Crystals of space group P4/mmm: mean nearest-neighbour distance and elastic constant C13

This table covers 6 crystals of space group P4/mmm. It gives their mean nearest-neighbour distance and elastic constant C13, calculated with r2SCAN. The program was GPAW 26.7.0.

| crystal | mean nearest-neighbour distance (Å) | C13 (GPa) |
|---|---|---|
| MnGa2 | 2.5253 | 51.9 |
| GeSnS2 | 2.8041 | 15.9 |
| MnIn2 | 2.8056 | 40.1 |
| TiAl | 2.8161 | 90.1 |
| TaAl | 2.8203 | 118.5 |
| HfIr | 2.8399 | 188.0 |

The largest mean nearest-neighbour distance belongs to HfIr, at 2.8399 Å. The smallest mean nearest-neighbour distance belongs to MnGa2, at 2.5253 Å. As a rule, the mean nearest-neighbour distance is larger where the elastic constant C13 is higher. The rule is not strict. Compare MnGa2 and GeSnS2. The elastic constant C13 of MnGa2 is higher: 51.9 GPa against 15.9 GPa. But its mean nearest-neighbour distance is smaller: 2.5253 Å against 2.8041 Å.